# A table of degree of spin polarisation near the Fermi level, maximum atomic spin moment and density of states near the Fermi level for crystals that contain platinum

We look at 7 crystals that contain platinum in this table. The columns hold the degree of spin polarisation near the Fermi level, maximum atomic spin moment and density of states near the Fermi level. Every value was calculated with SIESTA 5.4.2 using RPBE.

```
crystal,degree of spin polarisation (%),max. spin moment of an atom (μB),DOS within 0.2 eV of the Fermi level (states/eV per atom)
CoPd4PtSi3 (Pm),52.12,1.229,0.44
Co2Ni2PtSi3 (Pm),22.03,0.990,0.70
CoPtSi (Pm),60.43,1.438,0.71
MnFePt6 (P4/mmm),4.72,3.912,0.80
FeNiPt2 (P4/mmm),58.44,3.068,1.12
FePt (CsCl type),79.69,3.145,1.37
CoPt (CsCl type),88.28,2.019,1.68
```

Which crystal has the highest density of states near the Fermi level? It is CoPt, at 1.68 states/eV per atom. The lowest belongs to CoPd4PtSi3, at 0.44 states/eV per atom. There is a trend here. As the degree of spin polarisation near the Fermi level goes up, the density of states near the Fermi level tends to go up too. Expect some exceptions. The trend does not hold for every pair. Compare CoPd4PtSi3 with MnFePt6. The degree of spin polarisation near the Fermi level of CoPd4PtSi3 is 52.12 %, that of MnFePt6 is 4.72 %. But the density of states near the Fermi level of CoPd4PtSi3 is lower, at 0.44 states/eV per atom against 0.80 states/eV per atom. Split the table in two. The 3 crystals that contain silicon have a mean density of states near the Fermi level of 0.62 states/eV per atom. The others have a mean of 1.24 states/eV per atom.